### Table of energy above the bulk and work function for sheets that contain selenium

Listed below are 11 sheets that contain selenium with their energy above the bulk and work function. The values were calculated in GPAW at the PBE+D3(BJ) level.

| crystal | form | energy above the bulk (J/m²) | work function (eV) |
|---|---|---|---|
| CoSe | 3 layers | 0.716 | 4.238 |
| TiSe2 | 3 layers | 0.611 | 5.345 |
| NbVSe4 | single layer | 0.602 | 4.957 |
| ZrTiSe4 | 3 layers | 0.536 | 5.374 |
| HfTiSe4 | 2 layers | 0.503 | 5.287 |
| Hf2TiTe3Se3 | single layer | 0.492 | 4.890 |
| ZrHf2Te2Se4 | 2 layers | 0.462 | 4.981 |
| ZrHf3TeSe7 | 2 layers | 0.454 | 5.061 |
| Ti2SeS2 | 2 layers | 0.434 | 4.605 |
| Zr2Sn2Se7S | 2 layers | 0.408 | 5.874 |
| TaSn3Se8 | 2 layers | 0.386 | 5.264 |

The energy above the bulk and the work function appeared unrelated across the table. No crystal in the table had a work function above that of Zr2Sn2Se7S, which was 5.874 eV, or below that of CoSe, which was 4.238 eV. A mean work function of 5.322 eV was found for the 4 crystals that contain zirconium, compared with 4.941 eV for the remaining ones.